Calculations with PET-OMat-S in UPET supply the substitution energy and distance to the site's neighbours of 12 point defects in crystals that contain niobium, which the following table sets side by side.

```
crystal    crystal structure                      defect  substitution energy (eV)  mean distance to neighbours (Å)
Li2TaNbO6                 R3  Zn-doped, cell of 40 atoms                     2.045                           2.1600
Nb2AlC                  R-3m   N-doped, cell of 28 atoms                    −0.730                           2.1777
TaNb3CN3                P4mm  Ti-doped, cell of 32 atoms                    −1.225                           2.2100
NbN                  WC type  Ta-doped, cell of 36 atoms                    −0.145                           2.2284
TaNbCo4                F-43m  Ni-doped, cell of 24 atoms                    −0.050                           2.3824
NbCr2            cubic Laves  Fe-doped, cell of 24 atoms                     0.078                           2.4619
LiNbO3                   R-3  Pb-doped, cell of 40 atoms                     2.875                           2.4722
NbRu2Mo               P4/mmm  Mn-doped, cell of 32 atoms                    −0.177                           2.7157
NbWSi3Ge                  Pm  Sb-doped, cell of 24 atoms                     1.361                           2.7899
HfNbGa4                 Pmmm  Ta-doped, cell of 36 atoms                     0.409                           2.9631
NbGeSb                P4/nmm  As-doped, cell of 24 atoms                    −0.197                           3.0255
NbW2             cubic Laves   Y-doped, cell of 24 atoms                    −0.135                           3.1952
```

Between Ti-doped TaNb3CN3, at −1.225 eV, and Pb-doped LiNbO3, at 2.875 eV, lie the substitution energies of all the other crystals. The substitution energies scatter without a clear trend when we order the crystals by distance to the site's neighbours. With a distance to the site's neighbours of 2.4619 Å against 2.4722 Å, Fe-doped NbCr2 and Pb-doped LiNbO3 look alike, yet their substitution energies differ clearly: 0.078 eV for Fe-doped NbCr2, 2.875 eV for Pb-doped LiNbO3. The defects carry no charge. Their energies treat atoms as exchanged with the pure elements.